# Calculated density of states near the Fermi level and defect formation energy of point defects in crystals that contain aluminium

The following table gathers calculated values of the density of states near the Fermi level and defect formation energy for 12 point defects in crystals that contain aluminium. All of them come from PBEsol calculations carried out in VASP 6.6.1.

| crystal | crystal structure | defect | DOS within 0.4 eV of the Fermi level (states/eV per atom) | defect formation energy (eV) |
|---|---|---|---|---|
| AlBAsN | Cm | Al vacancy, cell of 35 atoms | 0.15 | -0.415 |
| AlGaAsN | P3m1 | N vacancy, cell of 35 atoms | 0.20 | 1.266 |
| Nb2AlC | P6_3/mmc | Al-on-C antisite, cell of 32 atoms | 0.37 | 6.042 |
| TiAl6Mo | C2/m | Al vacancy (next to 8 Al, 2 Mo and 2 Ti), cell of 23 atoms | 0.41 | 1.887 |
| AlNi | CsCl type | Ni vacancy, cell of 31 atoms | 0.42 | 1.239 |
| AlCuIr | Pmmm | Al vacancy, cell of 23 atoms | 0.43 | 3.540 |
| Y2AlSi2 | Immm | Y-on-Al antisite, +1.5% biaxial strain in the (001) plane, cell of 35 atoms | 0.45 | 0.695 |
| Al2CoRu | P4/mmm | Al-on-Ru antisite, cell of 32 atoms | 0.49 | 0.548 |
| Al4CoNiPt2 | Amm2 | Co-on-Al antisite (site 1 of 2), +1.5% biaxial strain in the (001) plane, cell of 32 atoms | 0.57 | 1.714 |
| Ti2Al5 | R-3m | Al-on-Ti antisite, cell of 28 atoms | 0.62 | -0.553 |
| Hf4Al6AgAu | C2/m | Al vacancy (next to 2 Ag and 4 Al), cell of 35 atoms | 0.74 | 2.514 |
| AlRu | R-3m | Ru-on-Al antisite, +1% biaxial strain in the (111) plane, cell of 32 atoms | 0.83 | 1.097 |

In this table, the density of states near the Fermi level and the defect formation energy show no clear relation to each other. The density of states near the Fermi level is highest for the Ru-on-Al antisite in AlRu (0.83 states/eV per atom) and lowest for the Al vacancy in AlBAsN (0.15 states/eV per atom).

Here the defects carry no charge, and their energies assume that atoms are exchanged with the pure elements.